Listed below are 7 crystals that contain germanium together with their mean nearest-neighbour distances. These values were obtained from calculations with PET-OMAD-S performed in UPET. Values of the mean atomic mass were taken from the chemical formula and did not come from the calculations.

```
crystal    structure  mean atomic mass (u)  mean nearest-neighbour distance (Å)
Ge3PbTe4         R3m                116.94                                 2.87
Ge4TeSeS2       Pmmm                 70.15                                 2.75
Ge3Sn             Cm                 84.15                                 2.51
Si5Ge7            Cm                 54.07                                 2.39
Ni8Si3Ge          Pm                 52.20                                 2.31
GePbO4        I4_1md                 57.30                                 1.92
SiGe2C2           Cm                 39.47                                 1.91
```

Of the crystals in the table, Ge3PbTe4 had the largest mean nearest-neighbour distance, at 2.87 Å, and SiGe2C2 the smallest, at 1.91 Å. On the whole, the mean nearest-neighbour distance increased with the mean atomic mass, so that crystals with a higher mean atomic mass mostly had a larger mean nearest-neighbour distance. An exception to this tendency was Ge3Sn: its mean atomic mass was higher than that of Ge4TeSeS2 (84.15 u against 70.15 u), yet its mean nearest-neighbour distance was smaller (2.51 Å against 2.75 Å).